Band gaps of crystals of space group C2

Here we give the band gaps for 7 crystals of space group C2. These are calculated values, obtained with WC in GPAW. Before these calculations, all structures were relaxed with a different method, HSE06. Unlike the other columns, the mean atomic mass comes from the formula alone, not from the calculations.

| crystal | band gap (eV) | mean atomic mass (u) |
|---|---|---|
| In2Ag2TeSe3 | 0.0 | 101.2 |
| Ga2Ag2TeSe3 | 0.2 | 90.0 |
| AlGa3Ag4Te8 | 0.4 | 105.5 |
| Al2Ag2TeSe3 | 1.0 | 79.3 |
| AlGa3Ag4S8 | 1.1 | 57.8 |
| Si3Sn3N8 | 1.4 | 39.5 |
| Hf3Si3N8 | 1.8 | 52.3 |

Hf3Si3N8 has the largest band gap in the set, at 1.8 eV, while the smallest band gap belongs to In2Ag2TeSe3, at 0.0 eV. In this set, a larger band gap generally comes with a lower mean atomic mass, although the relation is not strict. Compare AlGa3Ag4Te8 and In2Ag2TeSe3. The band gap of AlGa3Ag4Te8 (0.4 eV) is larger than that of In2Ag2TeSe3 (0.0 eV), but the mean atomic mass of AlGa3Ag4Te8 (105.5 u) is higher than that of In2Ag2TeSe3 (101.2 u).